**Calculated maximum gap near the Fermi level and distance to the site's neighbours for point defects in crystals that contain rubidium**

The following table collects the maximum gap near the Fermi level and distance to the site's neighbours for 14 point defects in crystals that contain rubidium. Every entry comes from a calculation with PBEsol in VASP 6.6.1.

```
crystal      crystal structure                                           defect  max. gap near the Fermi level (eV)  mean distance to neighbours (Å)
Rb3Au3Sb2                 R-3m                       Pt-doped, cell of 32 atoms                                0.47                             2.61
RbAu3Se2                 P-3m1                                         16.7% Sb                                0.65                             2.62
Cs3RbBr4                 Im-3m                       Se-doped, cell of 32 atoms                                3.29                             3.65
Rb2Ca2SbAs                P4mm  25% Ba, +1.5% biaxial strain in the (001) plane                                1.30                             4.02
Rb2AgMoCl6               Fm-3m                        S-doped, cell of 30 atoms                                0.67                             2.33
RbNiCl3               P6_3/mmc                       Li-doped, cell of 30 atoms                                0.68                             2.51
CsRbMnF6                 F-43m                       Sb-doped, cell of 36 atoms                                2.27                             1.91
RbZnF3        cubic perovskite                       Al-doped, cell of 40 atoms                                3.42                             1.84
RbLiTa2O6                 Pmm2                                          8.33% F                                2.05                             2.24
RbLiS                   P4/nmm                       Sb-doped, cell of 24 atoms                                1.83                             2.83
RbYSO                     Pmm2                       Se-doped, cell of 32 atoms                                1.29                             2.71
CsRbLiInCl6              F-43m                       Ti-doped, cell of 40 atoms                                2.81                             2.42
RbCaF3        cubic perovskite                       Ra-doped, cell of 35 atoms                                6.27                             2.98
Rb3NbO8                  I-42m                        N-doped, cell of 24 atoms                                1.33                             1.37
```

The distance to the site's neighbours and the maximum gap near the Fermi level do not seem to follow each other here in any clear way. If we sort by distance to the site's neighbours, Rb2Ca2SbAs with 25% Ba comes out on top with 4.02 Å and N-doped Rb3NbO8 ends up last with 1.37 Å.